### Table of density, formation energy and mean nearest-neighbour distance for crystals of space group Cmmm

For 11 crystals of space group Cmmm, the table gives the density, formation energy and mean nearest-neighbour distance as calculated with PBEsol in VASP 6.6.1. The column of mean atomic mass follows from the chemical formula and was not calculated.

| crystal | density (g/cm³) | mean atomic mass (u) | formation energy (eV/atom) | mean nearest-neighbour distance (Å) |
|---|---|---|---|---|
| LaLuMgGe2 | 7.0 | 96.7 | -0.757 | 2.78 |
| BaCo3O4 | 5.5 | 47.3 | -1.260 | 1.96 |
| W2TeO9 | 5.9 | 53.3 | -1.758 | 1.90 |
| MgCdF4 | 4.5 | 35.5 | -2.828 | 2.04 |
| NbW3 | 16.6 | 161.1 | -0.049 | 2.73 |
| AlMo | 6.8 | 61.5 | -0.124 | 2.68 |
| AgSbF4 | 4.9 | 50.9 | -1.753 | 2.22 |
| WMoSi4 | 8.1 | 65.4 | -0.527 | 2.59 |
| GaCuO2 | 5.6 | 41.3 | -1.167 | 1.91 |
| NbCr | 8.4 | 72.5 | 0.166 | 2.59 |
| Zr2SiGeO8 | 5.3 | 34.3 | -2.767 | 1.88 |

Of the crystals in the table, LaLuMgGe2 has the largest mean nearest-neighbour distance, 2.78 Å, and Zr2SiGeO8 the smallest mean nearest-neighbour distance, 1.88 Å. As a tendency, the mean atomic mass is higher in those crystals whose mean nearest-neighbour distance is larger. MgCdF4 and W2TeO9 depart from this pattern. The mean nearest-neighbour distance is larger for MgCdF4 (2.04 Å) than for W2TeO9 (1.90 Å), yet the mean atomic mass of MgCdF4, at 35.5 u, is lower than the 53.3 u found for W2TeO9.